### Median optical transition energy, onset of strong absorption and extinction coefficient at 193 nm for a set of crystals of three elements

This table collects calculated median optical transition energy, onset of strong absorption and extinction coefficient at 193 nm for 6 crystals of three elements. The calculations were carried out in VASP 6.6.1 with r2SCAN (shifted to the DD-PBE0 gap).

```
crystal,median optical transition energy (eV),onset of absorption above 10 per μm (eV),extinction coefficient at 193 nm
MgSiP2 (I-42d),5.3,3.366,2.657
PbTiO3 (P4mm),7.9,4.764,1.623
BaTiO3 (P4mm),8.5,4.183,1.155
SiC2N4 (Pn-3m),9.8,7.628,0.000
Zn2GeO4 (I-42d),12.8,5.113,0.266
Zn2SiO4 (I-42d),14.4,6.717,0.124
```

The extinction coefficient at 193 nm is highest for MgSiP2, at 2.657, and lowest for SiC2N4, at 0.000. Crystals whose onset of strong absorption is higher mostly turn out to have a lower extinction coefficient at 193 nm. One exception concerns PbTiO3 and BaTiO3. The onset of strong absorption is higher for PbTiO3 (4.764 eV) than for BaTiO3 (4.183 eV), while the extinction coefficient at 193 nm of PbTiO3, at 1.623, is higher than that of BaTiO3, at 1.155.